## Calculated densities of states near the Fermi level of crystals that contain nickel

Using GPAW 26.7.0 with r2SCAN, the densities of states near the Fermi level were calculated for 9 crystals that contain nickel, and the table below gives the values. No calculation is needed for the mean atomic mass, which is given by the formula.

| crystal | structure | DOS within 0.2 eV of the Fermi level (states/eV per atom) | mean atomic mass (u) |
|---|---|---|---|
| Co2Ni | CdI2 type | 0.88 | 58.85 |
| Hf2CoNi3Si4 | Cm | 0.65 | 70.43 |
| Ni2PtSi6 | I4/mmm | 0.27 | 53.44 |
| NiPtRu2Si4 | Pm | 0.17 | 71.03 |
| TlNi2S2 | I4/mmm | 0.88 | 77.18 |
| NiCuPt | half-Heusler | 1.03 | 105.77 |
| InNi3Pd3Sn | Pmm2 | 0.63 | 91.11 |
| CoNiAsP | Pmm2 | 0.56 | 55.88 |
| NiW2 | fluorite | 1.22 | 142.12 |

On the whole, a higher mean atomic mass goes with a higher density of states near the Fermi level in this table. An exception to the tendency is found in InNi3Pd3Sn and Co2Ni, where the mean atomic mass is higher for InNi3Pd3Sn (91.11 u versus 58.85 u) while the density of states near the Fermi level of InNi3Pd3Sn is lower (0.63 states/eV per atom versus 0.88 states/eV per atom). Another counterexample is provided by NiPtRu2Si4 and CoNiAsP. With 71.03 u, NiPtRu2Si4 has a higher mean atomic mass than CoNiAsP, which has 55.88 u, but the density of states near the Fermi level of NiPtRu2Si4, 0.17 states/eV per atom, is lower than that of CoNiAsP, 0.56 states/eV per atom.